For 19 point defects in crystals that contain mercury, the change in volume per atom, substitution energy and distance to the site's neighbours were calculated with PET-OMat-S, using UPET. The results are collected in the following table.

```json
[
  {"crystal": "MgZn2HgSe4", "crystal structure": "Pmm2", "defect": "Cl-doped, cell of 32 atoms", "change in volume (%)": 0.9, "substitution energy (eV)": -0.331, "mean distance to neighbours (Å)": 2.8424},
  {"crystal": "MgCd2Hg2Te5", "crystal structure": "I-4m2", "defect": "Se-doped, cell of 30 atoms", "change in volume (%)": -1.2, "substitution energy (eV)": -0.040, "mean distance to neighbours (Å)": 2.7500},
  {"crystal": "ZnHgS2", "crystal structure": "P3m1", "defect": "In-doped, cell of 36 atoms", "change in volume (%)": 0.6, "substitution energy (eV)": -0.770, "mean distance to neighbours (Å)": 2.5072},
  {"crystal": "ZnCdHgS3", "crystal structure": "P3m1", "defect": "In-doped, +2% biaxial strain in the (0001) plane, cell of 24 atoms", "change in volume (%)": 1.4, "substitution energy (eV)": 0.451, "mean distance to neighbours (Å)": 2.5783},
  {"crystal": "Li4NiHg2Sn", "crystal structure": "R3m", "defect": "Cu-doped, cell of 32 atoms", "change in volume (%)": 0.7, "substitution energy (eV)": -0.052, "mean distance to neighbours (Å)": 2.7299},
  {"crystal": "Hg3Te2Se", "crystal structure": "I-4m2", "defect": "As-doped, cell of 30 atoms", "change in volume (%)": -0.3, "substitution energy (eV)": 0.909, "mean distance to neighbours (Å)": 2.6220},
  {"crystal": "ZnHgSn2Sb4", "crystal structure": "I-4", "defect": "In-doped, cell of 32 atoms", "change in volume (%)": -0.4, "substitution energy (eV)": -0.032, "mean distance to neighbours (Å)": 2.8597},
  {"crystal": "Hg4TeSe3", "crystal structure": "P3m1", "defect": "Bi-doped, cell of 32 atoms", "change in volume (%)": 1.6, "substitution energy (eV)": 0.320, "mean distance to neighbours (Å)": 2.9860},
  {"crystal": "MgZn2Hg2Te5", "crystal structure": "I-4m2", "defect": "Au-doped, cell of 50 atoms", "change in volume (%)": -0.5, "substitution energy (eV)": 1.885, "mean distance to neighbours (Å)": 2.7663},
  {"crystal": "HgS", "crystal structure": "wurtzite", "defect": "In-doped, cell of 36 atoms", "change in volume (%)": 0.1, "substitution energy (eV)": -1.189, "mean distance to neighbours (Å)": 2.5263},
  {"crystal": "LaHg2", "crystal structure": "P6/mmm", "defect": "Ca-doped, −3% biaxial strain in the (0001) plane, cell of 36 atoms", "change in volume (%)": 0.0, "substitution energy (eV)": 0.116, "mean distance to neighbours (Å)": 3.5136},
  {"crystal": "Zn2Cd2HgS5", "crystal structure": "R3m", "defect": "Te-doped, cell of 30 atoms", "change in volume (%)": 2.4, "substitution energy (eV)": 0.466, "mean distance to neighbours (Å)": 2.7102},
  {"crystal": "Zn3HgS4", "crystal structure": "P-4m2", "defect": "Sb-doped, +1.2% biaxial strain in the (001) plane, cell of 32 atoms", "change in volume (%)": 1.3, "substitution energy (eV)": 1.282, "mean distance to neighbours (Å)": 2.6743},
  {"crystal": "HgTe", "crystal structure": "zinc blende", "defect": "Sb-doped, cell of 32 atoms", "change in volume (%)": 1.5, "substitution energy (eV)": 0.822, "mean distance to neighbours (Å)": 3.0210},
  {"crystal": "MgHgS2", "crystal structure": "R3m", "defect": "Cl-doped, cell of 28 atoms", "change in volume (%)": 1.8, "substitution energy (eV)": -0.521, "mean distance to neighbours (Å)": 2.8231},
  {"crystal": "Ag2HgGeTe3S", "crystal structure": "Cm", "defect": "Se-doped, cell of 32 atoms", "change in volume (%)": 0.3, "substitution energy (eV)": -0.005, "mean distance to neighbours (Å)": 2.5733},
  {"crystal": "Zn3Hg2Se5", "crystal structure": "R3m", "defect": "Fe-doped, cell of 30 atoms", "change in volume (%)": -0.4, "substitution energy (eV)": 1.433, "mean distance to neighbours (Å)": 2.4769},
  {"crystal": "CdHg2Se2S", "crystal structure": "Cmc2_1", "defect": "As-doped, cell of 36 atoms", "change in volume (%)": 0.7, "substitution energy (eV)": 1.292, "mean distance to neighbours (Å)": 2.5872},
  {"crystal": "GaHg2PtPb2", "crystal structure": "R-3m", "defect": "Al-doped, cell of 24 atoms", "change in volume (%)": 2.7, "substitution energy (eV)": 0.942, "mean distance to neighbours (Å)": 2.9909}
]
```

The substitution energy ranged from −1.189 eV for In-doped HgS to 1.885 eV for Au-doped MgZn2Hg2Te5. The distance to the site's neighbours and the substitution energy did not show any clear connection here. With a distance to the site's neighbours of 2.7500 Å for Se-doped MgCd2Hg2Te5 and 2.7663 Å for Au-doped MgZn2Hg2Te5, the two were almost equal in this respect, yet their substitution energy differed clearly, at −0.040 eV against 1.885 eV.

Only neutral defects were considered, with energies defined for exchange of atoms with the pure elements.